Surface energy and work function of films with (010) faces that contain germanium

For 11 films with (010) faces that contain germanium, the surface energy and work function were calculated with PBE in CP2K. The results are listed in the table below.

```
crystal          crystal structure    film  surface energy (J/m²)  work function (eV)
SrZrAl2Ge2(010)               Imm2   4.2 Å                  0.810                 3.6
TiGe2(010)                    Fddd   4.3 Å                  1.357                 4.7
YGe(010)                      Cmcm  10.8 Å                  0.952                 2.5
Pd2SiGe(010)                Pmc2_1  12.6 Å                  1.398                 4.3
W2Si3Ge(010)                  Amm2   6.9 Å                  2.073                 4.4
W3Si4Ge2(010)                 Fmm2  20.8 Å                  1.870                 4.4
PtIrSiGe(010)               P2_1/m   3.7 Å                  1.141                 4.7
MoGe2(010)                    Pnma   6.9 Å                  1.712                 4.5
NiPdSiGe(010)               P2_1/m   3.4 Å                  1.056                 4.6
Si2GeC(010)                     Cm   5.2 Å                  1.154                 5.2
PtGe2(010)                    Pnnm   6.2 Å                  1.015                 4.7
```

Of the crystals listed, W2Si3Ge(010) has the highest surface energy, 2.073 J/m², and SrZrAl2Ge2(010) has the lowest, 0.810 J/m². Knowing the work function of a crystal in this table does not allow a useful estimate of its surface energy.